## Crystals that contain hydrogen compared by c-axis Drude plasma energy and volume per atom

We calculated the c-axis Drude plasma energy and volume per atom for 9 crystals that contain hydrogen with PBEsol in the unnamed plane-wave code, and the results are listed below. The mean atomic mass is worked out from the formula, not from the calculations.

```
crystal           c-axis Drude plasma energy (eV)  volume per atom (Å³)  mean atomic mass (u)
ZrH (P4_2/mmc)                               5.21                 12.71                 46.12
LaH (NiAs type)                              3.64                 17.21                 69.96
Li2PdH2 (I4/mmm)                             1.08                  9.57                 24.46
Ag2H (CdI2 type)                             7.63                 12.06                 72.25
Na2PdH2 (I4/mmm)                             0.75                 13.96                 30.88
TiH2 (I4/mmm)                                3.31                  6.96                 16.63
ZrH2 (I4/mmm)                                3.91                  8.93                 31.08
HfH2 (I4/mmm)                                4.10                  8.47                 60.17
Cu2PdH2 (I4/mmm)                             5.24                  8.61                 47.11
```

The highest c-axis Drude plasma energy belongs to Ag2H (7.63 eV), and the lowest to Na2PdH2 (0.75 eV). There is a tendency here: a higher c-axis Drude plasma energy usually goes along with a higher mean atomic mass. ZrH and LaH go against this. With 5.21 eV, ZrH has the higher c-axis Drude plasma energy (for LaH it is 3.64 eV), but the mean atomic mass of ZrH, 46.12 u, is lower than that of LaH, 69.96 u.